The table below lists the elastic constant C11, volume per atom, minimum optical phonon frequency and elastic constant C13 of 6 crystals of two elements, all calculated with SevenNet-0 in SevenNet.

```
crystal,structure,C11 (GPa),volume per atom (Å³),min. optical phonon at Γ (cm⁻¹),C13 (GPa)
Al2Ru5,R-3m,204.6,13.8,51.32,154.5
Hf5Cd,P-62m,102.5,22.1,41.34,99.9
Au3Bi2,P-3m1,79.0,25.0,33.54,65.7
ZrO2,P4_2/mnm,216.4,13.3,99.93,136.1
Nb2W3,I4/mmm,284.4,16.9,42.39,211.9
CoAg2,CdI2 type,195.2,15.5,50.74,61.4
```

There is a rough trend that the elastic constant C11 is higher where the elastic constant C13 is higher. Al2Ru5 and ZrO2 do not follow this. The elastic constant C13 of Al2Ru5 is higher (154.5 GPa versus 136.1 GPa), but its elastic constant C11 of 204.6 GPa is lower than the 216.4 GPa of ZrO2. Of all crystals in the table, Nb2W3 has the highest elastic constant C13 (211.9 GPa) and CoAg2 the lowest elastic constant C13 (61.4 GPa).